The table listed the bulk modulus and formation energy of 10 crystals that contain boron, calculated with MACE-MPA-0 in MACE.

```
crystal      structure  bulk modulus (GPa)  formation energy (eV/atom)
ScTaIr6B         F-43m                 319                      -0.706
Al2B4P5N          C222                 119                      -0.199
CoNi2B3           C2/m                 258                      -0.282
AlGa2B3P3N3       P31m                 111                      -0.437
AlB2AsP2          P3m1                  99                      -0.136
ScVIr6B          F-43m                 292                      -0.559
FePtB               Cm                 198                      -0.125
GaB5Sb5As           Cm                  99                       0.321
FeNi3B4             Pm                 247                      -0.259
Fe4NiPtB6         C2/m                 247                      -0.209
```

A higher bulk modulus mostly went together with a lower formation energy. Not every crystal followed this tendency. Fe4NiPtB6, with a bulk modulus of 247 GPa, had a higher bulk modulus than AlGa2B3P3N3 (111 GPa), yet its formation energy of -0.209 eV/atom was higher than the -0.437 eV/atom of AlGa2B3P3N3. These calculations gave no evidence on whether all the crystals can be made, and some are known only on paper.